The table below lists the Young's modulus and minimum optical phonon frequency of 18 crystals that contain barium, all calculated with CHGNet 0.3.0 in the chgnet package.

```
crystal,structure,Young's modulus (GPa),min. optical phonon at Γ (cm⁻¹)
BaCoCO2,P4/mmm,147.72,-501.42
Ba2NbBiO6,P4/mmm,98.33,-311.80
Ba2VFeO6,P4/mmm,159.13,-272.36
Ba2VBiO6,P4/mmm,131.28,-261.19
Ba2BiSbO6,P4/mmm,96.87,-193.99
BaSnSO2,P4/mmm,98.86,-166.92
Ba2NbFeO6,P4/mmm,161.15,-142.05
BaCaMn2O6,P4/mmm,66.54,-96.87
BaHfSO2,P4/mmm,121.59,-95.51
Ba2TaRuO6,Fm-3m,116.50,-35.04
Ba2TaFeO6,P4/mmm,167.70,-27.91
Ba4FeNiO8,Pc,42.17,35.79
Ba2Fe2Se2Cl2O,I4/mmm,43.86,50.83
BaSrHf2O6,P4/mmm,204.22,53.30
BaSnO3,cubic perovskite,140.22,71.90
Ba2NbFeO6,Amm2,143.48,73.20
Ba2SnO4,I4/mmm,104.34,80.61
BaZrO3,cubic perovskite,179.57,106.84
```

BaZrO3 stands out with the highest minimum optical phonon frequency, 106.84 cm⁻¹, whereas the lowest value, -501.42 cm⁻¹, is found for BaCoCO2. The Young's modulus does not follow the minimum optical phonon frequency in any evident way here.

In the phonon table, negative frequencies stand for imaginary ones, and an imaginary frequency means that the structure is not stable in this form.